### Worked example: mean nearest-neighbour distance, minimum optical phonon frequency and maximum zone-centre phonon frequency without LO shift of crystals that contain nitrogen

The values in the table are not measured but calculated: mean nearest-neighbour distance, minimum optical phonon frequency and maximum zone-centre phonon frequency without LO shift for 13 crystals that contain nitrogen, obtained with SevenNet-l3i5 in SevenNet.

```
crystal      structure  mean nearest-neighbour distance (Å)  min. optical phonon at Γ (cm⁻¹)  max. phonon at Γ, no LO shift (cm⁻¹)
HfNbCN            P3m1                                2.256                            152.6                                 797.5
Hf2TiC2N         P-3m1                                2.252                             98.0                                 631.5
Hf3Ti5N8        P4/mmm                                2.163                             96.9                                 582.7
HfTiCr2N2           Pm                                2.018                             92.0                                 517.4
GaIn5N6             R3                                2.092                             89.2                                 568.2
AlGa5PN5            Cm                                1.982                             89.2                                 603.7
GaNO4           P3_221                                1.462                             64.4                                1075.1
Tl12Br8NF         P4/m                                2.955                            -36.7                                 379.0
RuMoCN            P3m1                                2.113                            -77.7                                 724.3
Sc2Ni2N3Cl3      P-6m2                                2.124                           -197.8                                 500.4
Zr2HfAlN4         Pmm2                                2.170                           -226.6                                 620.9
LaZrNO2           Pmma                                2.174                           -226.6                                 846.0
Zr2Mo2C3N         R-3m                                2.243                           -360.3                                 665.9
```

Knowing the mean nearest-neighbour distance of a crystal here tells us little about its minimum optical phonon frequency. Compare Hf3Ti5N8 with Sc2Ni2N3Cl3. Their mean nearest-neighbour distances are almost equal, 2.163 Å and 2.124 Å, while their minimum optical phonon frequencies differ clearly: 96.9 cm⁻¹ against -197.8 cm⁻¹. In this set, no crystal has a mean nearest-neighbour distance above that of Tl12Br8NF (2.955 Å), and none has one below that of GaNO4 (1.462 Å). A word on reading the table: the phonon frequencies shown as negative are imaginary frequencies. They show that this form of the structure is not stable. These results do not settle whether each crystal can be made, and a few of them exist only on paper.